Crystals that contain manganese: density, mean nearest-neighbour distance, formation energy and net spin moment per atom

Below are density, mean nearest-neighbour distance, formation energy and net spin moment per atom of 14 crystals that contain manganese. All values come from PBEsol calculations in VASP.

```
crystal,density (g/cm³),mean nearest-neighbour distance (Å),formation energy (eV/atom),net moment per atom (μB)
MnFe5Co4 (P4/mmm),8.67,2.4164,0.01,2.08
Mn2Fe3Ni7 (Fmmm),8.78,2.4637,-0.01,1.46
Mn3Ni8Pt (C2/m),10.20,2.4818,-0.12,1.15
MnAlCoCu (P4mm),7.05,2.4792,-0.14,1.10
MnCoRuSi (F-43m),8.61,2.4784,-0.42,1.00
Cs2MnS2 (Ibam),4.03,2.8406,-0.96,1.00
LiMnAgS2 (I-4m2),4.60,2.4982,-0.35,0.92
MnSbO3 (R3m),5.97,1.9694,-1.48,0.80
MnWO4 (Cmmm),7.84,1.9483,-1.96,0.71
La2MnO4 (I4/mmm),7.12,2.1313,-2.85,0.51
Ca2HfMnBi4 (P-4m2),8.87,3.0523,-0.35,0.36
Ca2Ti2MnO8 (C2/m),3.87,1.9566,-2.94,0.23
MnCr2Te4 (C2/m),7.04,2.6983,-0.13,0.22
NaMn3CrO8 (P-1),3.85,1.9447,-1.85,0.00
```

Crystals with a larger net spin moment per atom mostly have a higher formation energy. Against this tendency, Cs2MnS2 has a larger net spin moment per atom than MnCr2Te4 (1.00 μB against 0.22 μB) and still a lower formation energy (−0.96 eV/atom against −0.13 eV/atom). The largest net spin moment per atom is found for MnFe5Co4 and the smallest net spin moment per atom for NaMn3CrO8, at 2.08 μB and 0.00 μB. Separating the 3 crystals that contain cobalt gives a mean net spin moment per atom of 1.39 μB for them and 0.67 μB for the rest.